We ran PET-OMAD-S+D3(BJ) calculations in UPET 0.3.1 on 8 crystals of space group R-3c and collected their lattice parameter c, mean nearest-neighbour distance and density in the table below. The mean atomic mass is not a calculated result. It follows directly from the formula.

```
crystal	c (Å)	mean nearest-neighbour distance (Å)	mean atomic mass (u)	density (g/cm³)
Rh2O3	13.73	2.010	50.8	8.2
TaAgO3	13.70	2.053	67.4	9.5
In2S3	17.42	2.535	65.2	5.1
Ga2O3	13.37	1.922	37.5	6.5
Y2O3	14.82	2.208	45.2	5.4
Al2O3	12.95	1.853	20.4	4.0
LaGaO3	13.32	2.058	51.3	7.3
In2O3	14.42	2.121	55.5	7.3
```

On the whole, the mean nearest-neighbour distance goes up as the lattice parameter c goes up. Expect some exceptions. Take Rh2O3 (lattice parameter c 13.73 Å, mean nearest-neighbour distance 2.010 Å) and LaGaO3 (lattice parameter c 13.32 Å, mean nearest-neighbour distance 2.058 Å). The first has the larger lattice parameter c, but its mean nearest-neighbour distance is smaller, which goes against the trend. Of all the entries, In2S3 has the largest mean nearest-neighbour distance, at 2.535 Å, and Al2O3 has the smallest, at 1.853 Å.